Computed density, formation energy, density of states near the Fermi level and mean nearest-neighbour distance of crystals that contain nickel

The table lists density, formation energy, density of states near the Fermi level and mean nearest-neighbour distance for 11 crystals that contain nickel. All values were calculated with PBEsol in VASP 6.6.1.

| crystal | structure | density (g/cm³) | formation energy (eV/atom) | DOS within 0.2 eV of the Fermi level (states/eV per atom) | mean nearest-neighbour distance (Å) |
|---|---|---|---|---|---|
| Ni3S2 | R32 | 6.204 | -0.4698 | 0.38 | 2.218 |
| CoNi2RuGe4 | Pm | 8.801 | -0.3296 | 0.40 | 2.357 |
| Fe6NiAg | P-6m2 | 9.163 | 0.2805 | 1.52 | 2.434 |
| FeCoNi | Imm2 | 9.010 | 0.0163 | 1.14 | 2.442 |
| Al4Ni4CuIr | Cm | 8.291 | -0.5932 | 0.42 | 2.449 |
| Ni2SbAs | P-6m2 | 8.468 | -0.2987 | 0.51 | 2.455 |
| Zn3GaNi3As | Amm2 | 8.482 | -0.1234 | 0.44 | 2.509 |
| CoNiPd | P-3m1 | 10.338 | 0.0987 | 1.24 | 2.518 |
| BeNiPt2 | P4/mmm | 15.618 | -0.3575 | 0.88 | 2.525 |
| TaGaNi2 | Heusler | 11.865 | -0.3897 | 0.54 | 2.558 |
| Ti2Al5Ni | P2 | 3.993 | -0.2406 | 0.61 | 2.668 |

The density of states near the Fermi level is highest for Fe6NiAg (1.52 states/eV per atom). It is lowest for Ni3S2 (0.38 states/eV per atom). The table shows a tendency. As the formation energy grows, the density of states near the Fermi level mostly grows as well. One exception is Zn3GaNi3As. Its formation energy of -0.1234 eV/atom exceeds the -0.3575 eV/atom of BeNiPt2. Its density of states near the Fermi level, 0.44 states/eV per atom, is nevertheless lower than the 0.88 states/eV per atom of BeNiPt2.